Transverse speed of sound, elastic constant C12 and minimum direct gap of crystals that contain oxygen

Below are transverse speed of sound, elastic constant C12 and minimum direct gap of 8 crystals that contain oxygen. All values were calculated with PBEsol in VASP.

| crystal | transverse speed of sound (km/s) | C12 (GPa) | minimum direct gap (eV) |
|---|---|---|---|
| TeO3 (R-3c) | 4.0 | −17 | 1.359 |
| ZnSnBi2O6 (R3) | 1.9 | 126 | 3.228 |
| SiSn6O8 (F-43m) | 2.0 | 33 | 1.596 |
| Sn2SeO3 (R-3m) | 2.7 | 43 | 1.636 |
| Lu2GaInO6 (R3) | 2.8 | 146 | 2.569 |
| KScO2 (R-3m) | 4.3 | 64 | 4.073 |
| SrZrSeO2 (P4/mmm) | 3.4 | 98 | 2.210 |
| CuScO2 (P6_3/mmc) | 3.2 | 72 | 2.345 |

- Crystals with a higher elastic constant C12 mostly have a larger minimum direct gap, with some exceptions.
- Lu2GaInO6 and KScO2 go against this: Lu2GaInO6 has the higher elastic constant C12 (146 GPa against 64 GPa) but the smaller minimum direct gap (2.569 eV against 4.073 eV).
- KScO2 has the largest minimum direct gap at 4.073 eV. TeO3 has the smallest minimum direct gap at 1.359 eV.